Point defects in crystals that contain molybdenum compared by density of states near the Fermi level, change in volume per atom and distance to the site's neighbours

The table lists density of states near the Fermi level, change in volume per atom and distance to the site's neighbours for 10 point defects in crystals that contain molybdenum, all calculated at the PBEsol level with the unnamed code.

```
crystal    crystal structure                      defect  DOS within 0.4 eV of the Fermi level (states/eV per atom)  change in volume (%)  mean distance to neighbours (Å)
WMo7N8                  Pmm2                     6.25% P                                                      0.426                   3.0                             2.29
CrMo3N4                P-6m2  Cu-doped, cell of 32 atoms                                                      0.479                   1.1                             2.13
GaMo2C              P6_3/mmc   V-doped, cell of 32 atoms                                                      0.590                  -0.7                             2.02
Mo                       bcc                    1.85% Sr                                                      0.651                   1.0                             2.81
Ta2NbWMo2               Cmm2  Sn-doped, cell of 24 atoms                                                      0.681                   0.8                             2.81
Ta3WMo2                 Amm2                      25% Ag                                                      0.776                   0.7                             2.96
Sr2TiMoO6               I4/m  Al-doped, cell of 40 atoms                                                      0.319                  -1.3                             1.91
MgMnMo2N4              P-3m1  Cu-doped, cell of 32 atoms                                                      0.283                  -0.1                             2.21
WMo2                    C2/m  Pb-doped, cell of 36 atoms                                                      0.574                   1.2                             2.81
Mo3P2C                   R32                    16.7% Ta                                                      0.380                   1.6                             2.40
```

The density of states near the Fermi level ranges from 0.283 states/eV per atom for Cu-doped MgMnMo2N4 to 0.776 states/eV per atom for Ta3WMo2 with 25% Ag. Sorting by distance to the site's neighbours puts the crystals roughly, but not strictly, in order of rising density of states near the Fermi level. Compare Mo3P2C with 16.7% Ta with V-doped GaMo2C. The distance to the site's neighbours of Mo3P2C with 16.7% Ta is 2.40 Å, that of V-doped GaMo2C 2.02 Å, and yet the density of states near the Fermi level of Mo3P2C with 16.7% Ta (0.380 states/eV per atom) is lower than that of V-doped GaMo2C (0.590 states/eV per atom). Averaged over the 3 crystals that contain nitrogen, the density of states near the Fermi level is 0.396 states/eV per atom, against 0.567 states/eV per atom for the rest.